Elastic constant C12, Grüneisen parameter and estimated Vickers hardness: results for crystals of three elements

For 6 crystals of three elements, we calculated elastic constant C12, Grüneisen parameter and estimated Vickers hardness with PET-OMAD-S in UPET. The results are in the table.

| crystal | C12 (GPa) | Grüneisen parameter at 300 K | estimated Vickers hardness (GPa) |
|---|---|---|---|
| Al3As2N (I-4m2) | 49.2 | 1.085 | 7 |
| GaAl3N4 (I-42m) | 147.7 | 0.744 | 17 |
| B3SbAs2 (I-4m2) | 33.1 | 0.734 | 13 |
| Ga3InP4 (P-4m2) | 31.0 | 0.653 | 6 |
| Al3GaP4 (P-43m) | 62.4 | 0.472 | 7 |
| Al4SbAs3 (P-43m) | 46.9 | 0.426 | 5 |

In most cases, the crystal with the higher estimated Vickers hardness also has the larger Grüneisen parameter. Compare B3SbAs2 and Al3As2N. B3SbAs2 has a higher estimated Vickers hardness (13 GPa, against 7 GPa for Al3As2N), but a smaller Grüneisen parameter (0.734, against 1.085).